The table below lists the effective hole mass and minimum direct gap of 9 crystals of three elements, calculated with r2SCAN+D3(BJ)-ATM in the unnamed plane-wave code. All calculations used structures that had previously been relaxed with PBE+D3(BJ). Mean atomic masses are also listed. They follow from the formula of each crystal rather than from the calculations.

| crystal | mean atomic mass (u) | hole mass (mₑ) | minimum direct gap (eV) |
|---|---|---|---|
| Sb4Te3S3 (Cm) | 96.60 | 0.224 | 0.65 |
| GaInSe2 (Pm) | 85.62 | 0.224 | 0.91 |
| Hf3Se5S (Cm) | 106.93 | 0.341 | 0.97 |
| Ga8Se5S3 (P3m1) | 65.55 | 0.343 | 1.32 |
| Al2BiBr (Cm) | 85.71 | 0.351 | 0.42 |
| Sn3Se2S4 (P-1) | 71.37 | 0.720 | 1.38 |
| Mo3Se2S4 (Cm) | 63.78 | 0.726 | 1.40 |
| HfPt2S6 (C2/m) | 84.56 | 1.126 | 1.28 |
| NbSe2Br2 (C2/m) | 82.13 | 1.706 | 0.95 |

The minimum direct gap ranges from 0.42 eV for Al2BiBr to 1.40 eV for Mo3Se2S4. The data suggest an inverse link between minimum direct gap and mean atomic mass, in the sense that a lower mean atomic mass is mostly found together with a larger minimum direct gap.

The trend does not hold for all pairs. The minimum direct gap of Hf3Se5S is larger than that of GaInSe2 (0.97 eV against 0.91 eV), but its mean atomic mass is higher (106.93 u against 85.62 u). For the rest of the table the mean minimum direct gap is 0.76 eV, whereas for the 6 crystals that contain sulfur it is 1.17 eV.